## Reading a table of films with (11-20) faces: ionisation energy, minimum direct gap and electron affinity

The ionisation energy, minimum direct gap and electron affinity of 10 films with (11-20) faces appear in the table that follows. They come from calculations with rev-vdW-DF2, carried out in VASP. It should be borne in mind that the atomic positions and cell shapes come from a prior relaxation with PBE.

```
crystal	crystal structure	film	ionisation energy (eV)	minimum direct gap (eV)	electron affinity (eV)
CaCuP(11-20)	P6_3/mmc	8.1 Å	3.907	0.663	3.244
Zn2SeS(11-20)	R3m	4.0 Å	6.133	2.468	3.665
SiGe2Sn(11-20)	R3m	6.3 Å, H-capped	4.878	1.396	3.756
Mg2GeSe3(11-20)	P-3m1	3.9 Å	5.814	2.050	3.764
AlIn2AsP2(11-20)	P3m1	4.2 Å	5.648	1.856	3.817
TaGaC2(11-20)	R3m	8.6 Å	4.549	0.657	4.031
GeTe(11-20)	–	13 Å, Ge at the surface	4.961	0.759	4.312
Al4BiSbAs2(11-20)	R3m	10.7 Å	4.870	0.746	4.477
CdGe2Te3(11-20)	–	13 Å, Cd at the surface	4.901	0.915	4.481
In2CS(11-20)	R3m	7.7 Å	5.143	0.624	4.637
```

Crystals with a higher ionisation energy tend, on the whole, to have a larger minimum direct gap as well. Compare In2CS(11-20) with SiGe2Sn(11-20). The ionisation energy of In2CS(11-20) is higher (5.143 eV against 4.878 eV), while its minimum direct gap is smaller (0.624 eV against 1.396 eV). At one end of the range of ionisation energies stands Zn2SeS(11-20), with 6.133 eV. At the other end is CaCuP(11-20), with 3.907 eV.